The following table collects the calculated Poisson's ratio, volume per atom and elastic constant C44 of 11 crystals of two elements. The calculations were carried out in UPET at the PET-OMat-S level.

\begin{tabular}{lrrrr}
\hline
crystal & structure & Poisson's ratio & volume per atom (Å³) & C44 (GPa) \\
\hline
TiGa12 & Im-3 & 0.408 & 18.04 & 12 \\
ZrO2 & rutile & 0.308 & 13.08 & 91 \\
Ru2P & antifluorite & 0.390 & 14.18 & 31 \\
Cu7W & Fm-3m & 0.379 & 12.63 & 64 \\
SiSn & P6\_3mc & 0.225 & 27.98 & 31 \\
Mn4Pt5 & I4/mmm & 0.338 & 15.10 & 68 \\
Cu7Pd & Fm-3m & 0.343 & 12.34 & 74 \\
B2Te5 & I4/m & 0.240 & 28.72 & 13 \\
AlP & wurtzite & 0.265 & 20.89 & 39 \\
ZrAs & rock salt & 0.340 & 20.46 & 20 \\
GeSe & rock salt & 0.232 & 22.79 & 18 \\
\hline
\end{tabular}

With respect to the Poisson's ratio, the extremes are TiGa12 at 0.408 and SiSn at 0.225. The volume per atom and the Poisson's ratio tend to move in opposite directions across the table. A counterexample is provided by TiGa12 and ZrO2. The volume per atom is 18.04 Å³ for TiGa12 and 13.08 Å³ for ZrO2, so that of TiGa12 is larger. The Poisson's ratio is 0.408 for TiGa12 and 0.308 for ZrO2, so that of TiGa12 is higher. A further exception is Ru2P, whose volume per atom of 14.18 Å³ is larger than the 12.34 Å³ of Cu7Pd, while its Poisson's ratio of 0.390 is higher than that of Cu7Pd (0.343).